Calculations with LDA (VWN) in FLEUR gave the maximum atomic spin moment and density of states near the Fermi level listed here for 6 point defects in crystals that contain iron. All calculations use crystal structures relaxed previously with PBE.

```
crystal    crystal structure                      defect  max. spin moment of an atom (μB)  DOS within 0.4 eV of the Fermi level (states/eV per atom)
FePd3             Cu3Au type  Cr-doped, cell of 32 atoms                             3.322                                                        1.1
FeNi3                 I4/mmm                      20% Zn                             2.728                                                        1.1
Fe3Co4Ni5               Pmmm                      20% Ga                             2.650                                                        1.0
Fe2Co3Ni3              P-4m2                    16.7% Pd                             2.796                                                        1.0
Fe2Ni                 I4/mmm                      20% Zn                             2.460                                                        0.9
AlFe               CsCl type  Sn-doped, cell of 32 atoms                             0.791                                                        1.1
```

The maximum atomic spin moment is largest for Cr-doped FePd3 (3.322 μB) and smallest for Sn-doped AlFe (0.791 μB). Sorting the crystals by density of states near the Fermi level reveals no clear pattern in the maximum atomic spin moment.